# Crystals that contain niobium: calculated Grüneisen parameter, longitudinal speed of sound and heat capacity at 300 K

This table covers 15 crystals that contain niobium. The columns give Grüneisen parameter, longitudinal speed of sound and heat capacity at 300 K, calculated with PBEsol using VASP 6.6.1.

\begin{tabular}{lrrr}
\hline
crystal & Grüneisen parameter at 300 K & longitudinal speed of sound (km/s) & isobaric heat capacity at 300 K (J/(K·mol of atoms)) \\
\hline
Ti2NbB6 (R-3m) & 1.4 & 10.676 & 15.20 \\
Ta3NbC4 (P4/mmm) & 1.9 & 6.962 & 18.58 \\
LiNbO2 (P6\_3/mmc) & 1.6 & 7.325 & 18.83 \\
YNbO4 (C2/c) & 1.4 & 6.608 & 19.19 \\
Hf2NbC2N (I4mm) & 1.8 & 6.856 & 19.29 \\
KNbO2 (P6\_3/mmc) & 1.5 & 7.180 & 19.97 \\
NaNbO3 (R3c) & 1.1 & 6.445 & 20.09 \\
Ba2TiNbO6 (Fm-3m) & 1.7 & 7.053 & 20.71 \\
NbNiRuSi2 (I-4m2) & 1.9 & 6.654 & 22.18 \\
Nb2As3P (Cm) & 1.3 & 6.269 & 22.80 \\
Nb2Fe2SbAs (P-4m2) & 1.6 & 6.107 & 22.88 \\
NbMo (CsCl type) & 1.6 & 6.066 & 23.78 \\
TaNbMo2 (Heusler) & 1.6 & 5.540 & 23.95 \\
Nb2Mo (I4/mmm) & 1.7 & 5.655 & 24.13 \\
NbPd3 (I4/mmm) & 2.3 & 5.588 & 24.52 \\
\hline
\end{tabular}

For the longitudinal speed of sound, TaNbMo2 marks the low end of the table and Ti2NbB6 the high end. Where the heat capacity at 300 K is higher, the longitudinal speed of sound is usually lower. The tendency does not hold for Ba2TiNbO6 and YNbO4. Ba2TiNbO6 has a higher heat capacity at 300 K (20.71 J/(K·mol of atoms) vs. 19.19 J/(K·mol of atoms)). Its longitudinal speed of sound is nonetheless higher (7.053 km/s vs. 6.608 km/s). A further exception is KNbO2 compared with Ta3NbC4. The heat capacity at 300 K of KNbO2 is higher: 19.97 J/(K·mol of atoms) versus 18.58 J/(K·mol of atoms). Its longitudinal speed of sound is still higher: 7.180 km/s versus 6.962 km/s. The 3 crystals that contain molybdenum have a mean longitudinal speed of sound of 5.754 km/s. The others average 6.977 km/s.